### Table of minimum direct gaps for crystals of space group Amm2 that contain oxygen

I calculated the minimum direct gaps of 9 crystals of space group Amm2 that contain oxygen with PBE, using GPAW 26.7.0, and the table lists the results. The structures used here had been relaxed beforehand with PBEsol, not with the method of the calculations themselves. Mean atomic masses are taken from the formula of each crystal. They are not calculated results. Not all of these crystals need be possible to make, and calculations of this kind cannot settle the question. Some exist only on paper.

| crystal | mean atomic mass (u) | minimum direct gap (eV) |
|---|---|---|
| W3TeO12 | 54 | 1.4 |
| SrTi2SnO6 | 40 | 1.9 |
| K2TaNbO6 | 45 | 2.0 |
| ZrTiPb2O6 | 65 | 2.3 |
| KSn2BiO6 | 58 | 2.3 |
| ZrSnPb2O6 | 72 | 2.3 |
| SrHf2PbO6 | 75 | 3.6 |
| KLaHf2O6 | 63 | 3.8 |
| KHf2BiO6 | 70 | 4.0 |

On the whole, the mean atomic mass is higher where the minimum direct gap is larger. KLaHf2O6 has a larger minimum direct gap than ZrSnPb2O6 (3.8 eV against 2.3 eV), yet its mean atomic mass is lower: 63 u against 72 u. Another case that does not fit is KHf2BiO6 compared with SrHf2PbO6. With 4.0 eV against 3.6 eV, KHf2BiO6 has the larger minimum direct gap, and still its mean atomic mass of 70 u is lower than the 75 u I obtain for SrHf2PbO6. I compared the 3 crystals that contain hafnium with the remainder. Their mean minimum direct gap is 3.8 eV, that of the others 2.0 eV. The largest minimum direct gap in the table belongs to KHf2BiO6 (4.0 eV), the smallest to W3TeO12 (1.4 eV).